Using SIESTA with PBEsol, we calculated the band gaps of 7 crystals of space group C2/m that contain germanium. The results are tabulated here. The structures used here come from relaxations with PBE. Mean atomic masses follow directly from the chemical formulae and were not computed.

| crystal | mean atomic mass (u) | band gap (eV) |
|---|---|---|
| CoGe | 66 | 0.00 |
| Pt4SiGe | 147 | 0.00 |
| Ge3Sn4 | 99 | 0.00 |
| GeSn3O8 | 46 | 0.28 |
| In2Ge2O7 | 44 | 1.56 |
| Rb2GeS3 | 57 | 2.09 |
| Al4GeO8 | 24 | 3.52 |

A mean band gap of 1.79 eV is found for the 3 crystals that contain oxygen. The remaining crystals average 0.52 eV. Crystals with a higher mean atomic mass tend to have a smaller band gap. This does not hold for Rb2GeS3 and GeSn3O8: Rb2GeS3 has the higher mean atomic mass (57 u against 46 u), but its band gap is larger (2.09 eV against 0.28 eV).